Each of the 12 crystals of three elements below appears with its volume per atom, elastic constant C33 and elastic constant C12, computed with MACE-MPA-0 in MACE 0.3.16.

| crystal | structure | volume per atom (Å³) | C33 (GPa) | C12 (GPa) |
|---|---|---|---|---|
| LiCo6Bi4 | P-6m2 | 17.09 | 97.0 | 119 |
| AuPd2Sn | P4/mmm | 17.56 | 151.9 | 109 |
| LiTaSe3 | R3c | 22.40 | 73.7 | 29 |
| Co2NiPt | P4/mmm | 12.31 | 328.2 | 161 |
| HfWS4 | I-4 | 26.01 | 26.7 | 11 |
| TiSbO3 | R3m | 13.85 | 131.1 | 93 |
| Zr2TiS6 | P-3m1 | 17.82 | 143.7 | 55 |
| NbAl2Ir | I-4m2 | 15.46 | 249.4 | 163 |
| Be3HgO4 | I-42m | 9.24 | 205.1 | 123 |
| Ti3NO3 | R-3m | 11.01 | 254.6 | 166 |
| ScIrSi3 | I4mm | 16.24 | 278.9 | 101 |
| NbCdSb2 | P3m1 | 28.82 | 85.6 | 47 |

Crystals with a higher elastic constant C12 mostly have a smaller volume per atom. One case against the tendency: LiCo6Bi4, with a higher elastic constant C12 than TiSbO3 (119 GPa against 93 GPa), has a volume per atom of 17.09 Å³, which is larger than the 13.85 Å³ of TiSbO3. Of all entries, Ti3NO3 has the highest elastic constant C12 (166 GPa) and HfWS4 the lowest (11 GPa).